### Band gaps of crystals of space group R3m

Using Elk with LDA, we obtained the band gaps of 11 crystals of space group R3m, listed below. Structural relaxation was done separately, with PBEsol. Mean atomic masses are taken from the chemical formulas rather than from the calculations.

```
crystal	band gap (eV)	mean atomic mass (u)
InAgSeS	0.00	83
GaAlP2	1.44	40
GeTe	0.43	100
ZnAlPS	1.87	39
CdPbTeSe	0.00	132
GaAlAs2	0.67	62
GeSe	0.27	76
GeS	0.23	52
HgPbTeSe	0.00	154
ZnHgTeSe	0.00	118
MgPbSeS	0.67	86
```

- In the series GeS 0.23 eV, GeSe 0.27 eV, GeTe 0.43 eV, only one element changes, moving down its group, and the band gap increases every time.
- Crystals with a larger band gap tend to have a lower mean atomic mass.
- MgPbSeS and GeS go against this trend: MgPbSeS has the larger band gap of the two (0.67 eV against 0.23 eV), yet its mean atomic mass is higher (86 u against 52 u).
- The 3 crystals that contain aluminium have a mean band gap of 1.33 eV, compared with 0.20 eV for the rest.